Computed mean nearest-neighbour distance and density of crystals that contain sodium

What you see in the table are the mean nearest-neighbour distance and density of 7 crystals that contain sodium, calculated with PET-OMat-S using UPET 0.3.1. The mean atomic mass is just the formula's atomic masses averaged, so it is not an output of the calculations.

```
crystal     structure  mean nearest-neighbour distance (Å)  mean atomic mass (u)  density (g/cm³)
Na2VF6          P-31m                                 1.99                  23.4            2.902
Na6ZnS4        P6_3mc                                 2.61                  30.1            2.276
Na3SbSeS3         R3m                                 2.61                  45.7            3.059
K3NaAg8          P3m1                                 3.07                  83.6            5.741
Na3GdBr6           R3                                 2.89                  70.6            3.607
Na6VWO8            P2                                 2.07                  31.3            4.251
Cs2NaBiCl6      Fm-3m                                 2.97                  71.0            3.491
```

If you scan the density column, the top value belongs to K3NaAg8 with 5.741 g/cm³ and the bottom value to Na6ZnS4 with 2.276 g/cm³. Roughly speaking, the crystals that have the higher density are also the ones with the higher mean atomic mass, though there are exceptions. Not every pair fits. For Na6VWO8 the density is 4.251 g/cm³ and for Cs2NaBiCl6 it is 3.491 g/cm³, so Na6VWO8 is ahead there. Its mean atomic mass, however, is lower: 31.3 u for Na6VWO8, 71.0 u for Cs2NaBiCl6. Why is Cs2NaBiCl6 less dense than Na6VWO8 when its atoms are heavier? They take up more room (33.797 Å³ per atom against 12.223 Å³), and density is mean atomic mass over volume per atom. That fully accounts for it.